**Minimum direct gap and formation energy of crystals of space group R-3m**

The table lists minimum direct gap and formation energy for 7 crystals of space group R-3m, calculated with LDA in CP2K. The mean atomic mass is not a calculated result. It follows from the formula.

```
crystal   minimum direct gap (eV)  mean atomic mass (u)  formation energy (eV/atom)
CsICl2                      2.258                    83                       -1.44
YSc2InN4                    1.459                    44                       -1.70
Y2Al5N7                     1.277                    29                       -1.58
Y2Ga5N7                     1.042                    45                       -0.76
Y2In5N7                     0.934                    61                       -0.65
In2S3                       0.734                    65                       -0.69
ZrSn3S8                     0.419                    59                       -0.74
```

Crystals with a larger minimum direct gap mostly have a lower formation energy. An exception: Y2In5N7 has a larger minimum direct gap than ZrSn3S8 (0.934 eV against 0.419 eV), while its formation energy is higher (-0.65 eV/atom against -0.74 eV/atom).

The largest minimum direct gap belongs to CsICl2 (2.258 eV), the smallest to ZrSn3S8 (0.419 eV). In the series Y2Al5N7 1.277 eV, Y2Ga5N7 1.042 eV, Y2In5N7 0.934 eV, one element moves down its group and the minimum direct gap falls at each step.